We calculated the outward shift of the neighbours, maximum shift of a host atom and defect formation energy of 9 point defects in crystals that contain zinc. The method was MACE-MPA-0. The calculations ran in MACE.

| crystal | crystal structure | defect | mean outward shift of neighbours (Å) | max. shift of a host atom (Å) | defect formation energy (eV) |
|---|---|---|---|---|---|
| MgZnO2 | Ima2 | O vacancy (next to 2 Mg and 2 Zn), cell of 31 atoms | −0.119 | 0.3 | 5.274 |
| ZnCd3Te3Se | R3m | Cd-on-Zn antisite, cell of 32 atoms | 0.129 | 0.2 | −0.024 |
| MgZnSe2 | P3m1 | Se-on-Zn antisite, cell of 36 atoms | 0.191 | 0.2 | 2.981 |
| Zn2SnO4 | spinel | O vacancy, cell of 27 atoms | 0.074 | 0.2 | 2.772 |
| MgZn2O3 | Cmc2_1 | Zn-on-Mg antisite, cell of 24 atoms | 0.020 | 0.0 | 2.366 |
| MgZn2Cd3O6 | P3m1 | O vacancy (site 3 of 6), cell of 35 atoms | 0.027 | 0.5 | 3.562 |
| ZnAu | CsCl type | Au vacancy, cell of 31 atoms | −0.106 | 0.1 | 0.428 |
| Cu2ZnSnSe4 | I-42m | Cu-on-Sn antisite, cell of 32 atoms | −0.185 | 0.2 | 1.134 |
| InGaZnO4 | R3m | O vacancy (next to 3 In and 1 Zn), cell of 27 atoms | −0.082 | 0.3 | 4.592 |

The defect formation energy and the maximum shift of a host atom tend to rise together. There may be exceptions. The tendency does not hold for the Zn-on-Mg antisite in MgZn2O3 and the Cd-on-Zn antisite in ZnCd3Te3Se. The defect formation energy of the Zn-on-Mg antisite in MgZn2O3 is 2.366 eV, that of the Cd-on-Zn antisite in ZnCd3Te3Se is −0.024 eV. The maximum shift of a host atom of the Zn-on-Mg antisite in MgZn2O3 is 0.0 Å, that of the Cd-on-Zn antisite in ZnCd3Te3Se is 0.2 Å, so it is smaller for the Zn-on-Mg antisite in MgZn2O3. Defects are treated as neutral. The reference for exchanged atoms is the pure elements.